### Films that contain ruthenium compared by work function and surface energy

Calculated with r2SCAN in GPAW 26.7.0, the work function and surface energy of 10 films that contain ruthenium are collected in the table below.

```
crystal        crystal structure    film  work function (eV)  surface energy (J/m²)
Ru2P(111)           antifluorite   9.5 Å                4.78                    1.9
Ru2SiGe(100)                P2_1   9.5 Å                4.61                    1.9
NiRuSi2(100)                P2_1  13.8 Å                4.35                    1.9
Al2Ru(001)                  Fddd  11.0 Å                4.52                    2.0
Al3Ni2Ru(100)               Cmmm   8.1 Å                4.91                    2.1
Ti2CuRu(110)              P4/mmm   6.5 Å                4.38                    2.1
TiRu2Sn(110)             Heusler   6.6 Å                4.35                    2.2
HfRu(110)              CsCl type   9.1 Å                4.47                    2.5
NbAlRu2(110)             Heusler   6.5 Å                4.53                    2.8
TiRu(110)              CsCl type   8.6 Å                4.61                    2.8
```

In this set, knowing the surface energy of a crystal says little about its work function.